## Calculation of effective electron mass and band gap for crystals of two elements

The effective electron mass and band gap of 12 crystals of two elements were obtained from PBE calculations performed with FLEUR and are collected in the table. The crystal structures had been relaxed beforehand with r2SCAN. Unlike the other quantities, the mean atomic mass follows from the composition alone and was not obtained from the calculations.

| crystal | mean atomic mass (u) | electron mass (mₑ) | band gap (eV) |
|---|---|---|---|
| AgI (zinc blende) | 117 | 0.174 | 1.34 |
| ZnTe (zinc blende) | 96 | 0.085 | 1.23 |
| CuI (zinc blende) | 95 | 0.151 | 1.18 |
| KI (CsCl type) | 83 | 0.296 | 3.33 |
| HfO2 (fluorite) | 70 | 0.825 | 3.83 |
| BeTe (zinc blende) | 68 | 0.363 | 2.02 |
| K3Sb (P6_3/mmc) | 60 | 0.113 | 0.44 |
| AlAs (zinc blende) | 51 | 0.317 | 1.46 |
| Li2Te (antifluorite) | 47 | 0.358 | 2.50 |
| BAs (zinc blende) | 43 | 0.296 | 1.19 |
| KCl (rock salt) | 37 | 0.448 | 5.19 |
| Li3Sb (P6_3/mmc) | 36 | 0.284 | 0.49 |

Among the crystals listed, the effective electron mass is largest for HfO2, at 0.825 mₑ, and smallest for ZnTe, at 0.085 mₑ. The effective electron mass and the band gap are found to rise together in most cases. Li3Sb goes against this: its effective electron mass is larger than that of ZnTe (0.284 mₑ against 0.085 mₑ), yet its band gap is smaller (0.49 eV against 1.23 eV).

It is known that PBE usually underestimates band gaps relative to measurement.